### Elastic constant C11 and elastic constant C12 across crystals that contain germanium

For 13 crystals that contain germanium I calculated the elastic constant C11 and elastic constant C12 with PBEsol, using GPAW 26.7.0, and collected the results below.

```
crystal,C11 (GPa),C12 (GPa)
VWSi3Ge (P4mm),331.9,148.0
GePbB2O6 (R-3),296.7,95.3
ZnGeN2 (R3m),289.0,124.9
RuGe (P2_13),273.7,160.3
Si2Ge (I4_1/amd),175.2,32.3
Si7Ge (I-42m),153.4,62.0
ZnBeGeSnP4 (I-4),125.6,57.1
Ge2TeSe (P4/mmm),123.5,62.3
PtGe (zinc blende),113.9,115.7
Ge2SnTe2Se (P3m1),100.0,21.7
GeSn (P-3m1),74.1,38.0
In4GeBi2Te (I-42m),53.7,32.0
GeO2 (P4_12_12),40.9,1.8
```

Of all the crystals here, GeO2 has the lowest elastic constant C11, 40.9 GPa, and VWSi3Ge the highest, 331.9 GPa. There is a rough trend. A higher elastic constant C11 usually comes with a higher elastic constant C12.

Si2Ge and PtGe go against this. Si2Ge has the higher elastic constant C11 of the two (175.2 GPa against 113.9 GPa), yet its elastic constant C12 is lower: 32.3 GPa against 115.7 GPa. 3 of the crystals contain tellurium. Their elastic constant C11 averages 92.4 GPa, while the others come to 187.4 GPa.